**Films that contain nitrogen: minimum direct gap, surface energy and electron affinity**

For 6 films that contain nitrogen, the minimum direct gap, surface energy and electron affinity were calculated with PW91 in SIESTA 5.4.2 and are given in the table.

\begin{tabular}{lrrrrr}
\hline
crystal & crystal structure & film & minimum direct gap (eV) & surface energy (J/m²) & electron affinity (eV) \\
\hline
LaVN2F2(110) & Imma & 8.0 Å & 1.4 & 0.618 & 3.83 \\
Li2HfN2(10-11) & P-3m1 & 7.5 Å & 1.2 & 2.035 & 2.08 \\
Li2SnN2(10-11) & P-3m1 & 5.1 Å & 1.2 & 0.809 & 2.70 \\
In2PN(11-20) & P3m1 & 3.9 Å & 1.8 & 0.401 & 3.72 \\
LaCuNCl(11-20) & R3m & 8.0 Å & 2.0 & 0.578 & 1.54 \\
Al2PN(11-20) & R3m & 5.2 Å & 0.8 & 0.863 & 4.28 \\
\hline
\end{tabular}

- Of all entries, LaCuNCl(11-20) has the largest minimum direct gap, at 2.0 eV, and Al2PN(11-20) the smallest, at 0.8 eV.
- The tendency is clear but not strict: a larger minimum direct gap usually means a lower surface energy.
- Li2HfN2(10-11) and Al2PN(11-20) do not fit. The minimum direct gap is larger for Li2HfN2(10-11) (1.2 eV against 0.8 eV), while the surface energy of Li2HfN2(10-11) is higher (2.035 J/m² against 0.863 J/m²).